**Formation energy, density and volume per atom of crystals of space group P6_3/mmc**

We calculate the formation energy, density and volume per atom of 14 crystals of space group P6_3/mmc with PET-OMAD-S in UPET 0.3.1 and collect the values in the table below. The mean atomic mass is not a result of the calculations but follows from the formula.

| crystal | formation energy (eV/atom) | density (g/cm³) | volume per atom (Å³) | mean atomic mass (u) |
|---|---|---|---|---|
| TiC | -0.585 | 4.2 | 12.0 | 29.94 |
| Ti3SnC2 | -0.893 | 6.1 | 13.0 | 47.72 |
| Nb2CS | -0.933 | 7.1 | 13.4 | 57.47 |
| GaRu3 | 0.049 | 11.5 | 13.5 | 93.23 |
| Rh3W | -0.306 | 14.8 | 13.9 | 123.14 |
| Zr2SN2 | -1.876 | 5.7 | 14.2 | 48.50 |
| HfC | -0.671 | 10.8 | 14.6 | 95.25 |
| HfPd3 | -0.891 | 13.4 | 15.5 | 124.44 |
| Zr3AlC2 | -0.810 | 5.8 | 15.6 | 54.11 |
| Ti3SiGe2 | -0.488 | 5.2 | 16.7 | 52.82 |
| NbAs | -0.467 | 7.9 | 17.7 | 83.91 |
| Sc3Al | -0.281 | 3.2 | 21.0 | 40.46 |
| NaAuTe | -0.461 | 7.3 | 26.2 | 115.85 |
| Rb2S | -0.974 | 3.5 | 31.7 | 67.67 |

The volume per atom ranges from 12.0 Å³ for TiC to 31.7 Å³ for Rb2S. The volume per atom and the density show no clear relation in this table. The relation we use is simple: density equals mean atomic mass over volume per atom. In units of u and Å³, a factor of 1.6605 turns this into g/cm³.